# Elastic constant C12 and mean nearest-neighbour distance of crystals with the fcc structure

For this exercise we computed the elastic constant C12 and mean nearest-neighbour distance of 10 crystals with the fcc structure with PBE, using Quantum ESPRESSO, and collected the results in the following table.

| crystal | C12 (GPa) | mean nearest-neighbour distance (Å) |
|---|---|---|
| Pm | 28 | 3.641 |
| Mg | 31 | 3.198 |
| Cd | 31 | 3.191 |
| Pb | 36 | 3.564 |
| In | 37 | 3.386 |
| Sc | 42 | 3.266 |
| Sn | 45 | 3.412 |
| Ge | 63 | 3.032 |
| Tc | 232 | 2.736 |
| Ir | 233 | 2.737 |

The mean nearest-neighbour distance ranges from 2.736 Å for Tc up to 3.641 Å for Pm. As a rule, though not without exceptions, the crystals whose elastic constant C12 is higher are those whose mean nearest-neighbour distance is smaller. You can see an exception in Sn and Cd: Sn has the higher elastic constant C12 of the two, 45 GPa compared with 31 GPa, and still its mean nearest-neighbour distance (3.412 Å) is larger than that of Cd (3.191 Å). You will find one more exception when you look at In and Mg: the elastic constant C12 of In is higher, 37 GPa against 31 GPa, while its mean nearest-neighbour distance is still larger, 3.386 Å compared with 3.198 Å.